# Computed effective hole mass, volume per atom and effective electron mass for crystals of four elements

The table lists the effective hole mass, volume per atom and effective electron mass of 10 crystals of four elements, calculated with PBE in CP2K 2026.2. The calculations gave no answer on whether each of these crystals can be made. Some have been described only on paper.

```
crystal,structure,hole mass (mₑ),volume per atom (Å³),electron mass (mₑ)
BaCaZr2O6,Fm-3m,1.252,14.84,0.5
AlGa2AsP2,I-4m2,0.195,21.90,0.1
Zr2HfTiO8,I-42m,1.651,11.23,3.0
TaSi2BiO8,I-4m2,0.576,11.84,1.2
LuYSc2O6,P4/mmm,0.877,12.83,0.5
HfSnPb2O6,P4mm,0.694,14.39,0.3
MgSnC2N4,C2/m,0.368,13.95,0.3
HfTiPb2O6,P4/mmm,0.437,13.43,0.3
Cs2LiPb3I9,P-3m1,0.150,52.72,0.2
HfGe2SnO8,Cmmm,1.627,11.33,0.2
```

The volume per atom ranged from 11.23 Å³ for Zr2HfTiO8 to 52.72 Å³ for Cs2LiPb3I9. Where the effective hole mass was larger, the volume per atom was usually smaller. BaCaZr2O6 and TaSi2BiO8 went against this. BaCaZr2O6 had the larger effective hole mass, 1.252 mₑ against 0.576 mₑ, but its volume per atom, 14.84 Å³, was larger than the 11.84 Å³ of TaSi2BiO8. The mean volume per atom was 12.84 Å³ for the 7 crystals that contain oxygen, against 29.52 Å³ for the rest.